The table lists 13 elemental crystals together with their mean nearest-neighbour distance and degree of spin polarisation near the Fermi level. All values were calculated with PBEsol in VASP.

| crystal | mean nearest-neighbour distance (Å) | degree of spin polarisation (%) |
|---|---|---|
| Ni (hcp) | 2.444 | 83.04 |
| Sm (hcp) | 3.639 | 82.51 |
| Co (bcc) | 2.391 | 80.71 |
| Nd (fcc) | 3.373 | 79.77 |
| Ni (fcc) | 2.448 | 79.52 |
| Ni (P6/mmm) | 2.303 | 78.70 |
| Tb (hcp) | 3.433 | 74.83 |
| Co (fcc) | 2.447 | 73.67 |
| Pr (fcc) | 3.178 | 68.95 |
| Co (P6_3/mmc) | 2.440 | 64.77 |
| Gd (fcc) | 3.504 | 37.15 |
| Rh (bcc) | 2.624 | 28.08 |
| Ti (Pm-3n) | 2.627 | 11.42 |

The highest degree of spin polarisation near the Fermi level in this set belongs to Ni (hcp), and the lowest degree of spin polarisation near the Fermi level belongs to Ti. Their values are 83.04 % and 11.42 %. We find no clear trend connecting degree of spin polarisation near the Fermi level and mean nearest-neighbour distance for these crystals.